The shear modulus, density, band gap and longitudinal speed of sound of crystals of space group C2/m

For 16 crystals of space group C2/m, the following table gives the shear modulus, density, band gap and longitudinal speed of sound as calculated with PBEsol in Quantum ESPRESSO.

| crystal | shear modulus (GPa) | density (g/cm³) | band gap (eV) | longitudinal speed of sound (km/s) |
|---|---|---|---|---|
| MoP2 | 126.85 | 6.12 | 0.00 | 7.7 |
| NbAs2 | 96.45 | 7.56 | 0.00 | 5.9 |
| Na | 2.73 | 1.05 | 0.00 | 3.3 |
| BaSrCd4As4 | 28.60 | 6.22 | 0.16 | 3.8 |
| Mg2ZnCdSe4 | 35.86 | 5.54 | 0.43 | 4.6 |
| In2IBr | 10.19 | 5.57 | 0.81 | 2.5 |
| Mg3As2 | 25.75 | 3.52 | 0.82 | 5.1 |
| Mg3ZnSe4 | 42.29 | 4.77 | 0.83 | 5.1 |
| BaSrMg4Sb4 | 26.28 | 4.38 | 0.85 | 4.1 |
| AlCu3Rh2O6 | 55.27 | 6.54 | 0.92 | 6.3 |
| Sr2SiCN4 | 16.98 | 3.20 | 1.49 | 4.5 |
| ScAl5N6 | 198.62 | 4.15 | 2.56 | 11.1 |
| TiO2 | 64.17 | 3.74 | 2.80 | 8.7 |
| MgSiO3 | 70.10 | 3.64 | 4.61 | 8.5 |
| Na3Li3Br2Cl4 | 16.15 | 2.64 | 4.78 | 4.3 |
| Li2HF | 45.80 | 1.75 | 4.81 | 8.0 |

- The longitudinal speed of sound and the shear modulus mostly go up together in this table: a higher longitudinal speed of sound usually comes with a higher shear modulus.
- Sr2SiCN4 goes against this: its longitudinal speed of sound is higher than that of BaSrCd4As4 (4.5 km/s against 3.8 km/s), yet its shear modulus is lower (16.98 GPa against 28.60 GPa).
- TiO2 and MoP2 also go against the trend: TiO2 has the higher longitudinal speed of sound (8.7 km/s against 7.7 km/s), yet its shear modulus of 64.17 GPa is lower than the 126.85 GPa of MoP2.
- No crystal here goes above the shear modulus of ScAl5N6, which is 198.62 GPa, or below that of Na, which is 2.73 GPa.